### Table of maximum zone-centre phonon frequency without LO shift, formation energy and minimum optical phonon frequency for crystals that contain zirconium

For 7 crystals that contain zirconium, the maximum zone-centre phonon frequency without LO shift, formation energy and minimum optical phonon frequency were calculated with SevenNet-l3i5 using SevenNet. The results are given in the table below. Unlike the other columns, the mean atomic mass was derived from the chemical formula rather than from the calculations.

| crystal | structure | max. phonon at Γ, no LO shift (cm⁻¹) | formation energy (eV/atom) | mean atomic mass (u) | min. optical phonon at Γ (cm⁻¹) |
|---|---|---|---|---|---|
| ZrGe2SnO6 | P4/mmm | 864.1 | −1.45 | 45.12 | −294 |
| Zr4TiO10 | Immm | 643.6 | −3.16 | 38.18 | −211 |
| Sr3ZrHfO7 | I4mm | 680.4 | −3.19 | 53.71 | −37 |
| Mg3ZrSn2O9 | P-3m1 | 890.1 | −1.90 | 36.37 | −241 |
| Zr3HfS8 | P-4m2 | 359.4 | −1.33 | 59.05 | −36 |
| Zr3HfTi2N6 | P-3m1 | 577.5 | −1.71 | 52.66 | 78 |
| Zr3NbO8 | Pmm2 | 639.5 | −3.03 | 41.21 | 70 |

The highest maximum zone-centre phonon frequency without LO shift in the set belonged to Mg3ZrSn2O9, at 890.1 cm⁻¹, while Zr3HfS8 had the lowest maximum zone-centre phonon frequency without LO shift, at 359.4 cm⁻¹. The maximum zone-centre phonon frequency without LO shift tended to be lower where the minimum optical phonon frequency was higher, with some exceptions. The trend was broken by Sr3ZrHfO7 and Zr4TiO10: although the minimum optical phonon frequency was higher for Sr3ZrHfO7 (−37 cm⁻¹) than for Zr4TiO10 (−211 cm⁻¹), the maximum zone-centre phonon frequency without LO shift of Sr3ZrHfO7 was higher, at 680.4 cm⁻¹ against 643.6 cm⁻¹. A mean maximum zone-centre phonon frequency without LO shift of 539.1 cm⁻¹ was found for the 3 crystals that contain hafnium, against 759.3 cm⁻¹ for the others. Negative values in the table denote imaginary phonon frequencies, which indicated that the structure was not stable in this form.